Summary of lattice parameter a, elastic constant C44 and maximum zone-centre phonon frequency without LO shift for crystals of space group P3m1 that contain nitrogen

Calculations with r2SCAN in the unnamed plane-wave code were carried out for 16 crystals of space group P3m1 that contain nitrogen, and the resulting lattice parameter a, elastic constant C44 and maximum zone-centre phonon frequency without LO shift are collected below. The mean atomic mass is not a result of the calculations but follows from the formula.

| crystal | a (Å) | C44 (GPa) | max. phonon at Γ, no LO shift (cm⁻¹) | mean atomic mass (u) |
|---|---|---|---|---|
| ScAl2InN4 | 3.31 | 52.4 | 773.02 | 34 |
| Nb2WCN2 | 2.94 | 240.5 | 710.40 | 68 |
| YScInN3 | 3.34 | 93.4 | 604.18 | 48 |
| AlGa2In3N6 | 3.34 | 60.3 | 767.22 | 50 |
| TaNbN | 3.10 | 111.5 | 543.02 | 96 |
| Ga2PN | 3.51 | 57.5 | 577.74 | 46 |
| InBPN | 3.36 | 51.8 | 913.34 | 43 |
| ZrHfCN | 3.21 | 114.1 | 697.17 | 74 |
| Al2PN | 3.47 | 58.1 | 661.03 | 25 |
| AlGaIn4N6 | 3.41 | 56.0 | 768.35 | 53 |
| B2PN | 2.89 | 176.6 | 967.81 | 17 |
| YAlInN3 | 3.24 | 96.0 | 649.42 | 45 |
| Ga2InAs2N | 3.84 | 33.8 | 523.23 | 70 |
| Al3PN2 | 3.31 | 63.8 | 732.41 | 23 |
| TiNb2MoN4 | 2.90 | 218.1 | 599.69 | 48 |
| ZrTiVN3 | 3.06 | 202.2 | 591.12 | 39 |

The lattice parameter a and the elastic constant C44 tend to move in opposite directions, a larger lattice parameter a usually being accompanied by a lower elastic constant C44. An exception is seen for Ga2PN and InBPN: Ga2PN has the larger lattice parameter a of the two (3.51 Å against 3.36 Å), yet its elastic constant C44 is higher (57.5 GPa against 51.8 GPa).

A mean elastic constant C44 of 190.0 GPa is obtained for the 3 crystals that contain niobium, compared with 85.8 GPa for the rest. Each step down the group lowers the elastic constant C44, as the series B2PN 176.6 GPa, Al2PN 58.1 GPa, Ga2PN 57.5 GPa shows. For Nb2WCN2, an elastic constant C44 of 240.5 GPa is obtained, the highest in the table. The lowest, 33.8 GPa, is obtained for Ga2InAs2N.